Calculated with HSE06@PBE in GPAW 26.7.0, the minimum direct gaps of 13 crystals that contain selenium are listed here. Before these calculations, all structures had been relaxed with PBEsol. The mean atomic mass is not a calculated result but follows from the formula.

```
crystal              mean atomic mass (u)  minimum direct gap (eV)
GePbTeSe (R3m)                      121.6                      0.7
Cd4Pb2Te3Se3 (P3m1)                 123.6                      1.1
KHgSe (C2/m)                        106.2                      1.4
CdSe (wurtzite)                      95.7                      1.4
MgInSe2I (P2/m)                      84.8                      1.5
AlGaSe3 (Pmn2_1)                     66.7                      1.5
MgZnSe2 (R-3m)                       61.9                      1.5
Ga4TeSeS2 (Pm)                       68.7                      2.1
K4TeSe (R-3m)                        60.5                      2.8
Rb2GaInSe4 (I-42m)                   83.9                      2.9
K2SeBr6 (Fm-3m)                      70.7                      3.0
CaSeO4 (F-43m)                       30.5                      4.4
BeSe (zinc blende)                   44.0                      5.4
```

- Minimum direct gap ranges from 0.7 eV for GePbTeSe to 5.4 eV for BeSe.
- Minimum direct gap and mean atomic mass tend to move in opposite directions in this table.
- Rb2GaInSe4 and MgZnSe2 go against this tendency. The minimum direct gap of Rb2GaInSe4 is 2.9 eV and that of MgZnSe2 is 1.5 eV, but the mean atomic mass of Rb2GaInSe4, 83.9 u, is higher than that of MgZnSe2, 61.9 u.